This page gives calculated surface energy and mean nearest-neighbour distance for 12 films with (0001) faces. The calculations were done in VASP 6.6.1 at the PBEsol level.

```
crystal        crystal structure    film  surface energy (J/m²)  mean nearest-neighbour distance (Å)
Lu(0001)                     hcp  10.7 Å                    1.3                                3.307
Mg(0001)                     hcp   5.2 Å                    0.7                                3.175
Mg3Ag(0001)             P6_3/mmc   7.3 Å                    0.8                                2.969
Zr(0001)                  P6/mmm  11.4 Å                    2.2                                2.952
PtIr3(0001)             P6_3/mmc   6.7 Å                    2.2                                2.694
Ti(0001)                     hcp   4.6 Å                    2.0                                2.624
TaSi2(0001)               P6_222   8.7 Å                    2.6                                2.578
Cu(0001)                     hcp  12.5 Å                    1.6                                2.514
GaP(0001)                   R-3m  12.7 Å                    1.6                                2.319
Sr3GaN3(0001)             P6_3/m   5.4 Å                    0.6                                2.184
SnO2(0001)                P3_221  10.4 Å                    0.6                                1.946
SiO2(0001)                P3_121   9.1 Å                    2.4                                1.595
```

There is no clear pattern linking the mean nearest-neighbour distance to the surface energy in this table.